Project table of crystals that contain oxygen with band gaps

This table holds the band gaps for 10 crystals that contain oxygen. None of it is measured: the numbers were computed with vdW-DF2, using SIESTA. Before these calculations, all structures had been relaxed with PBEsol. We list the mean atomic mass for reference only, since it comes from the formula and not from the calculations. Calculations of this kind do not tell us whether all of these crystals can be made, and some of them exist only on paper.

| crystal | structure | mean atomic mass (u) | band gap (eV) |
|---|---|---|---|
| SiO2 | P6_222 | 20.0 | 5.4 |
| TiSi2O6 | C222 | 22.2 | 4.2 |
| TiO2 | P6_222 | 26.6 | 3.4 |
| ZnSiO3 | Imm2 | 28.3 | 2.8 |
| GeO2 | P6_222 | 34.9 | 2.7 |
| Na2FeO3 | Cmc2_1 | 25.0 | 0.3 |
| HfTi2VO8 | P-4m2 | 37.8 | 0.0 |
| Nb2SnPb3O9 | P4/mmm | 71.3 | 0.0 |
| TiRu3O8 | P2/m | 39.9 | 0.0 |
| Ti2MnCrO6 | R3 | 29.9 | 0.0 |

Averaged over the 3 crystals that contain silicon, the band gap is 4.1 eV, compared with 0.9 eV for the remaining ones. Crystals with a higher mean atomic mass tend to have a smaller band gap, though this is a tendency and not a strict rule. An exception to watch for is ZnSiO3. Its mean atomic mass of 28.3 u is above the 25.0 u of Na2FeO3, and still its band gap (2.8 eV) is larger than that of Na2FeO3 (0.3 eV).